### Computed maximum shift of a host atom, outward shift of the neighbours, maximum gap near the Fermi level and defect formation energy of point defects in crystals that contain germanium

CP2K calculations at the PBE level provide the maximum shift of a host atom, outward shift of the neighbours, maximum gap near the Fermi level and defect formation energy listed here for 8 point defects in crystals that contain germanium.

```
crystal	crystal structure	defect	max. shift of a host atom (Å)	mean outward shift of neighbours (Å)	max. gap near the Fermi level (eV)	defect formation energy (eV)
SiGe	zinc blende	Si-on-Ge antisite, cell of 32 atoms	0.0	-0.046	0.6	-0.17
GeSnO4	Pnc2	Ge-on-Sn antisite, cell of 24 atoms	0.1	-0.106	0.4	0.00
Si7Ge8Sn	Pm	Si-on-Ge antisite (site 7 of 8), cell of 32 atoms	0.0	-0.039	0.3	0.00
GeBiSbTe4	–	Te vacancy (next to 3 Bi and 3 Ge), sheet, cell of 27 atoms	0.2	-0.057	0.4	1.50
GeAsSe	–	As vacancy, sheet, cell of 23 atoms	0.9	-0.011	0.7	1.53
Si3GeO8	C2	Ge-on-Si antisite (site 2 of 2), cell of 24 atoms	0.2	0.124	4.3	3.91
Ge3N4	Fd-3m	Ge vacancy (4-fold site), cell of 27 atoms	0.3	0.294	0.9	7.36
KAgGeF6	F-43m	Ge vacancy, cell of 35 atoms	0.5	0.492	3.2	9.42
```

Maximum shift of a host atom averages 0.1 Å among the 3 crystals that contain silicon and 0.4 Å among the others. As a rule, a higher defect formation energy goes with a larger maximum shift of a host atom in this table, though not in every case. Against the tendency, the Ge vacancy in Ge3N4 has a higher defect formation energy than the As vacancy in GeAsSe (7.36 eV against 1.53 eV) and still a maximum shift of a host atom that is smaller, 0.3 Å against 0.9 Å. The defects are neutral, and their energies are for atoms exchanged with the pure elements.